We begin with a table of 8 films that contain beryllium and their band gap, ionisation energy and electron affinity. The values come from calculations with HSE06@PBE, carried out in GPAW. The crystal structures were relaxed beforehand with r2SCAN, a different method from the one used for these values.

```
crystal,crystal structure,film,band gap (eV),ionisation energy (eV),electron affinity (eV)
BeF2(0001),P3_121,8.8 Å,9.44,11.55,2.10
BeS(10-10),wurtzite,8.9 Å,4.62,7.05,2.43
Na2Be2O3(001),P2_1/c,4.9 Å,4.50,6.03,1.53
Zn2BeS3(11-20),P3m1,7.3 Å,4.15,7.00,2.84
ZnBeCdSe3(11-20),P3m1,4.0 Å,3.44,6.64,3.21
BeSe(110),zinc blende,9.2 Å,3.11,6.50,3.39
Zn2BeTeS2(010),Imm2,3.9 Å,2.78,5.22,2.44
MgBe2As2(11-20),P-3m1,7.5 Å,1.73,5.12,3.39
```

Crystals with a higher ionisation energy tend to have a larger band gap as well. The tendency is not without exceptions. Compare ZnBeCdSe3(11-20) with Na2Be2O3(001): the ionisation energy of ZnBeCdSe3(11-20), 6.64 eV, is higher than the 6.03 eV of Na2Be2O3(001), and yet the band gap of ZnBeCdSe3(11-20), 3.44 eV, is smaller than that of Na2Be2O3(001), 4.50 eV. Of all the crystals listed, BeF2(0001) has the largest band gap, at 9.44 eV. The smallest band gap belongs to MgBe2As2(11-20), at 1.73 eV.